For each of 13 crystals of space group P6_3/mmc, the table gives mean nearest-neighbour distance and density. The values come from calculations with PBEsol, carried out in Quantum ESPRESSO 7.5.

\begin{tabular}{lrr}
\hline
crystal & mean nearest-neighbour distance (Å) & density (g/cm³) \\
\hline
Ta2GaC & 2.3215 & 13.2 \\
InNi2 & 2.4931 & 9.6 \\
BaTl2 & 3.2359 & 9.2 \\
ScZnTl & 2.7883 & 8.9 \\
CrMoC2 & 2.0739 & 7.8 \\
LiCdCu2 & 2.4953 & 7.0 \\
PbTe & 3.1333 & 6.7 \\
ScMn2 & 2.5255 & 6.4 \\
YCuO2 & 1.9191 & 5.1 \\
MnBe2 & 2.1431 & 4.9 \\
Sc3GeC2 & 2.3694 & 4.2 \\
LaAl3 & 2.8642 & 4.2 \\
LiNbBr3 & 2.4975 & 3.5 \\
\hline
\end{tabular}

The highest density in the table belongs to Ta2GaC (13.2 g/cm³), the lowest density to LiNbBr3 (3.5 g/cm³). A relation between density and mean nearest-neighbour distance cannot be made out from these values.